For 9 point defects in crystals that contain copper, we calculated the change in volume per atom, density of states near the Fermi level and distance to the site's neighbours with r2SCAN+D3(BJ) in the unnamed code, and the results are collected in the table below.

| crystal | crystal structure | defect | change in volume (%) | DOS within 0.4 eV of the Fermi level (states/eV per atom) | mean distance to neighbours (Å) |
|---|---|---|---|---|---|
| SrCu5 | P6/mmm | 16.7% Zr | -2.40 | 0.445 | 3.053 |
| Cu4O3 | I4_1/amd | 16.7% N | -0.91 | 0.319 | 1.865 |
| Al4Cu15 | P4/mmm | 25% Zn | -0.32 | 0.283 | 2.550 |
| AlCuSnO4 | Imma | 12.5% N | -0.07 | 0.174 | 1.861 |
| CaCu2O3 | Pmmn | F-doped, cell of 48 atoms | -0.06 | 0.296 | 1.995 |
| SrCu4As2 | R-3m | Se-doped, cell of 28 atoms | 0.35 | 0.198 | 2.487 |
| CuAuSn2 | P312 | 11.1% Ag | 1.07 | 0.330 | 2.847 |
| Al4CuPt | R-3m | Cd-doped, cell of 24 atoms | 1.73 | 0.332 | 2.620 |
| Y3ScCu4 | Im-3m | Sr-doped, cell of 32 atoms | 2.47 | 0.639 | 3.181 |

With few exceptions, the density of states near the Fermi level is higher where the distance to the site's neighbours is larger. One departure from this trend involves Al4Cu15 with 25% Zn and Cu4O3 with 16.7% N: although the distance to the site's neighbours of Al4Cu15 with 25% Zn is larger (2.550 Å versus 1.865 Å), its density of states near the Fermi level, 0.283 states/eV per atom, is lower than that of Cu4O3 with 16.7% N, 0.319 states/eV per atom. At 0.639 states/eV per atom, the density of states near the Fermi level of Sr-doped Y3ScCu4 is the highest in the table. That of AlCuSnO4 with 12.5% N, 0.174 states/eV per atom, is the lowest.